The values in the table below are the formation energy, mean nearest-neighbour distance and density of 19 crystals of two elements, calculated with PBEsol using GPAW. The column with the mean atomic mass needs no calculation, as it is fixed by the formula.

```
crystal    structure  mean atomic mass (u)  formation energy (eV/atom)  mean nearest-neighbour distance (Å)  density (g/cm³)
SiC3            P3m1                  16.0                       0.460                                1.644             3.29
CoRu          P4/nmm                  80.0                       0.151                                2.498            11.14
MnP4          I4/mmm                  35.8                       0.104                                2.214             4.15
TaMo3          Pm-3n                 117.2                       0.077                                2.603            12.04
Co7Ir           Fmmm                  75.6                       0.043                                2.446            11.39
TiNb            Cmmm                  70.4                       0.033                                2.795             6.92
CdCu       CsCl type                  88.0                       0.024                                2.709             9.54
FeRu3       P6_3/mmc                  89.8                       0.020                                2.558            11.91
TiCo         WC type                  53.4                      -0.034                                2.498             6.82
HfB12          Fm-3m                  23.7                      -0.200                                1.752             5.15
TaSb2           C2/m                 141.5                      -0.212                                2.834            10.66
InP      zinc blende                  72.9                      -0.224                                2.542             4.79
V2Ga5         P4/mbm                  64.4                      -0.275                                2.641             7.12
CoP             Pnma                  45.0                      -0.707                                2.186             6.69
Ga4Br7          R-3m                  76.2                      -0.788                                2.559             4.17
AlIr       CsCl type                 109.6                      -0.906                                2.592            13.57
CdO        rock salt                  64.2                      -1.059                                2.343             8.29
Ga2O3           R-3c                  37.5                      -1.928                                1.961             6.24
HfO2            Pbca                  70.2                      -3.558                                2.094            10.14
```

No crystal in the table has a mean nearest-neighbour distance above that of TaSb2, which is 2.834 Å, or below that of SiC3, which is 1.644 Å. The mean atomic mass and the mean nearest-neighbour distance broadly go together here, so that a higher mean atomic mass usually comes with a larger mean nearest-neighbour distance.

Not every pair fits, though. CoRu has a mean atomic mass of 80.0 u and V2Ga5 one of 64.4 u, so CoRu is the one with the higher mean atomic mass, and still its mean nearest-neighbour distance of 2.498 Å is smaller than the 2.641 Å of V2Ga5. I also found FeRu3 and TiNb running the other way. The mean atomic mass of FeRu3 is higher than that of TiNb, 89.8 u versus 70.4 u, and yet the mean nearest-neighbour distance of FeRu3 is smaller, at 2.558 Å versus 2.795 Å. Although the mean atomic mass of TiNb (70.4 u) is close to that of HfO2 (70.2 u), the two crystals are quite far apart in mean nearest-neighbour distance, with 2.795 Å against 2.094 Å.